## Table of minimum direct gap, surface energy, ionisation energy and mean nearest-neighbour distance for films with (110) faces that contain oxygen

The table below lists the minimum direct gap, surface energy, ionisation energy and mean nearest-neighbour distance of 17 films with (110) faces that contain oxygen, as calculated with PBE in the unnamed code.

```
crystal         crystal structure    film  minimum direct gap (eV)  surface energy (J/m²)  ionisation energy (eV)  mean nearest-neighbour distance (Å)
CaO(110)                rock salt  10.2 Å                     2.22                    1.5                    3.66                                2.290
NaLaO2(110)              I4_1/amd   5.1 Å                     1.14                    1.2                    3.04                                2.266
Ba2YNbO6(110)               Fm-3m  12.0 Å                     2.53                    1.1                    5.22                                2.165
MgO(110)                rock salt  10.5 Å                     2.05                    2.1                    4.65                                2.066
Ba2ZnMoO6(110)              Fm-3m   5.8 Å                     2.28                    0.7                    5.27                                2.065
HfO2(110)                P4_2/mnm  10.4 Å                     2.91                    1.1                    6.91                                2.031
MgZn2CdO4(110)               Amm2   7.7 Å                     0.66                    1.0                    5.29                                1.939
MgZn2O3(110)               Cmc2_1   9.7 Å                     1.88                    1.0                    5.70                                1.935
ZnO(110)              zinc blende   4.9 Å                     1.51                    0.9                    5.86                                1.907
GeO2(110)                  rutile  15.9 Å                     1.23                    0.8                    7.78                                1.876
TiO2(110)                    C2/m   7.2 Å                     2.94                    0.5                    7.31                                1.822
V2Cd2O7(110)                 C2/m   5.5 Å                     2.59                    0.4                    7.25                                1.808
LuVO4(110)               I4_1/amd   5.0 Å                     3.02                    0.7                    7.60                                1.800
Y2Si2O7(110)                 C2/m  10.8 Å                     4.22                    0.9                    6.30                                1.748
SiO2(110)                  rutile   9.0 Å                     3.54                    1.1                    7.72                                1.746
HfSiO4(110)              I4_1/amd  11.7 Å                     4.50                    1.2                    7.87                                1.726
SiGeO4(110)                C222_1  15.2 Å                     4.13                    0.9                    8.23                                1.653
```

The table showed a tendency for the ionisation energy to be lower in crystals where the mean nearest-neighbour distance was larger. One exception was GeO2(110), whose mean nearest-neighbour distance of 1.876 Å was larger than the 1.748 Å of Y2Si2O7(110), while its ionisation energy, 7.78 eV, was higher than that of Y2Si2O7(110), 6.30 eV. For the 4 crystals in the table that contain silicon, the ionisation energy averaged 7.53 eV. The remaining crystals averaged 5.81 eV.